## Maximum atomic spin moment, mean nearest-neighbour distance and formation energy in crystals that contain tellurium from calculations

I calculated the maximum atomic spin moment, mean nearest-neighbour distance and formation energy of 6 crystals that contain tellurium with PBE. The program used was VASP. The results are collected in the table. The mean atomic mass is not a calculated result. It follows directly from the chemical formula.

```
crystal                     max. spin moment of an atom (μB)  mean nearest-neighbour distance (Å)  formation energy (eV/atom)  mean atomic mass (u)
Co3PtTe4 (P2/m)                                        0.708                                2.626                     -0.0636                   110
FeBiTe3 (cubic perovskite)                             2.356                                2.792                      0.2864                   130
Mn3NiTe4 (C2/m)                                        3.786                                2.764                     -0.1284                    92
Mn4Te3Se (P-6m2)                                       4.035                                2.802                     -0.2220                    85
CaMnTe2 (C2/m)                                         4.258                                2.996                     -0.8157                    88
LaGdTeO2 (P3m1)                                        6.761                                2.515                     -2.8908                    91
```

FeBiTe3 has a formation energy of 0.2864 eV/atom. This is the highest formation energy in the table. LaGdTeO2 has the lowest formation energy, at -2.8908 eV/atom. When the maximum atomic spin moment is larger, the formation energy is usually lower. One exception can be seen when FeBiTe3 is compared with Co3PtTe4. FeBiTe3 has the larger maximum atomic spin moment, 2.356 μB against 0.708 μB. But its formation energy is higher, 0.2864 eV/atom against -0.0636 eV/atom.